**Point defects in crystals that contain oxygen: gap between filled and empty levels and change in volume per atom**

Here I have collected gap between filled and empty levels and change in volume per atom for 9 point defects in crystals that contain oxygen. All values were calculated with HSE06, using the unnamed plane-wave code.

```
crystal   crystal structure                      defect  gap between filled and empty levels (eV)  change in volume (%)
InO                  I4/mmm                      25% Pb                                      0.00                   9.7
Al2O3                  R-3c                    4.17% Br                                      0.00                   7.2
Al4CO4               Cmc2_1                     12.5% S                                      2.98                   5.3
Sc2Ge2O7               C2/m  Se-doped, cell of 33 atoms                                      4.72                   2.5
ZrO2               P4_2/nmc  Pd-doped, cell of 48 atoms                                      3.59                   0.8
AlBiO3                  R3c                    12.5% Sb                                      3.92                   0.5
BaNiO2                 Cmcm                    6.25% Al                                      0.13                   0.1
CaTa4O11             P6_322  Nb-doped, cell of 32 atoms                                      4.93                   0.0
ScNbO4                 P2/c                     12.5% V                                      4.31                  -1.0
```

Of all entries, InO with 25% Pb shows the largest change in volume per atom (9.7 %) and ScNbO4 with 12.5% V the smallest (-1.0 %). In most pairs of crystals, the one with the larger change in volume per atom has the smaller gap between filled and empty levels. For Se-doped Sc2Ge2O7 and BaNiO2 with 6.25% Al the order is different: Se-doped Sc2Ge2O7 has the larger change in volume per atom (2.5 % versus 0.1 %), while its gap between filled and empty levels (4.72 eV) is larger than that of BaNiO2 with 6.25% Al (0.13 eV).